Table of density of states near the Fermi level and layer spacing for sheets that contain tellurium

The table lists the density of states near the Fermi level and layer spacing of 6 sheets that contain tellurium, calculated with PBE+D3(BJ) in GPAW.

| crystal | form | DOS within 0.2 eV of the Fermi level (states/eV per atom) | layer spacing (Å) |
|---|---|---|---|
| HfTeS | turned 180°, Te over Te | 0.23 | 6.325 |
| Pt2TeS | 2 layers | 0.52 | 6.422 |
| HfTe2 | parallel, Te over a deeper Te | 0.27 | 6.609 |
| TiTe2 | parallel, Te over Te | 0.49 | 7.287 |
| WTeC | 2 layers | 0.46 | 8.363 |
| Pt3Te2Se4 | 2 layers | 0.31 | 14.649 |

No clear relation between the layer spacing and the density of states near the Fermi level is apparent in these data. The layer spacing is largest for Pt3Te2Se4, at 14.649 Å, and smallest for HfTeS, at 6.325 Å. With a layer spacing of 6.325 Å for HfTeS and 6.422 Å for Pt2TeS, the two are almost equal in layer spacing. Their density of states near the Fermi level, at 0.23 states/eV per atom and 0.52 states/eV per atom, is not.